For 13 crystals that contain chlorine I computed the band gap, density and mean nearest-neighbour distance with r2SCAN in VASP. The table gives the results.

```
crystal,structure,band gap (eV),density (g/cm³),mean nearest-neighbour distance (Å)
K2BrCl,Cm,5.259,2.397,3.190
Li2ICl,P4/mmm,5.243,3.288,2.788
Cs2SiCl5F,I4mm,4.322,3.098,2.412
ZnSiCl6,R-3,2.901,3.102,2.258
Na2SnCl6,Fm-3m,2.892,2.651,2.662
ThNCl,P4/nmm,2.825,7.981,2.633
CsRbPdCl6,F-43m,1.534,3.442,2.612
Ga2AsCl,Pmn2_1,1.251,3.927,2.434
V4AsC2Cl,P-6m2,0.000,5.809,2.183
Cs2WCl6,Fm-3m,0.000,4.034,2.661
Au4NCl,I-4m2,0.000,12.474,2.211
VClF3,cubic perovskite,0.000,3.866,2.138
BaNa2NCl,P4/mmm,0.000,3.157,2.630
```

In general, where the band gap is larger, the density tends to be lower. This does not hold for ThNCl and BaNa2NCl. With 2.825 eV against 0.000 eV, ThNCl has the larger band gap, yet its density is higher: 7.981 g/cm³ against 3.157 g/cm³.